Here are 7 crystals of space group C2/m that contain nitrogen. Their lattice parameter b and minimum direct gap were calculated with PBEsol in ABINIT 10.8.3.

\begin{tabular}{lrr}
\hline
crystal & b (Å) & minimum direct gap (eV) \\
\hline
YAlInN3 & 3.250 & 1.70 \\
GaAl3N4 & 3.306 & 2.74 \\
Sc2GaInN4 & 3.179 & 1.83 \\
ScAlInN3 & 3.127 & 2.06 \\
Sc2AlInN4 & 3.147 & 1.82 \\
YSc2InN4 & 3.276 & 1.26 \\
AlGaInN3 & 3.046 & 1.51 \\
\hline
\end{tabular}

The largest lattice parameter b belongs to GaAl3N4 (3.306 Å) and the smallest to AlGaInN3 (3.046 Å). The lattice parameter b says little about the minimum direct gap here.

Some of these crystals exist only on paper, and calculations of this kind can't show which of them can be made.